The defect formation energy, maximum shift of a host atom and outward shift of the neighbours of 13 point defects in crystals that contain copper are given below. These values come from calculations with PET-OMat-S in UPET 0.3.1.

| crystal | crystal structure | defect | defect formation energy (eV) | max. shift of a host atom (Å) | mean outward shift of neighbours (Å) |
|---|---|---|---|---|---|
| Cu3Ag2Se4 | P-43m | Cu-on-Ag antisite (site 2 of 2), cell of 36 atoms | -0.5 | 0.2 | -0.161 |
| FeCu2Se2S | P3m1 | Fe-on-Cu antisite (next to 4 S), cell of 36 atoms | -0.3 | 0.2 | -0.057 |
| LuCu5 | I-4m2 | Lu vacancy, −2% biaxial strain in the (001) plane, cell of 23 atoms | 2.0 | 0.1 | -0.053 |
| Ti2AlCu | P4/mmm | Cu-on-Ti antisite (next to 8 Al and 4 Ti), cell of 32 atoms | 0.7 | 0.1 | -0.041 |
| Zr4CuHg | P4/mmm | Cu-on-Hg antisite, cell of 24 atoms | 0.4 | 0.1 | -0.039 |
| Al7Cu | C2/m | Cu-on-Al antisite (site 2 of 4), cell of 24 atoms | 0.1 | 0.0 | -0.032 |
| Al8NiCuMo2 | P4/mmm | Ni-on-Mo antisite (next to 8 Al and 2 Cu), cell of 24 atoms | 0.5 | 0.1 | -0.026 |
| Al4CoCu2Ir | Cmm2 | Ir vacancy, cell of 31 atoms | 3.1 | 0.1 | -0.024 |
| MgCuSn | half-Heusler | Mg vacancy, cell of 23 atoms | 1.5 | 0.0 | -0.003 |
| Ta6NbCu2Ru5 | Pm | Ru-on-Cu antisite (13-fold site), cell of 28 atoms | -0.9 | 0.1 | 0.006 |
| In4CuAg | I422 | In-on-Cu antisite, cell of 24 atoms | 0.1 | 0.2 | 0.128 |
| CuAgO | Cmme | Ag-on-Cu antisite, cell of 24 atoms | 0.6 | 0.2 | 0.232 |
| KCuH3 | I4/mcm | Cu vacancy, cell of 29 atoms | 0.6 | 1.0 | 0.627 |

Does the outward shift of the neighbours follow the maximum shift of a host atom? For these crystals, no clear pattern emerges.

All defects here carry no charge. The energies refer to exchange of atoms with the pure elements.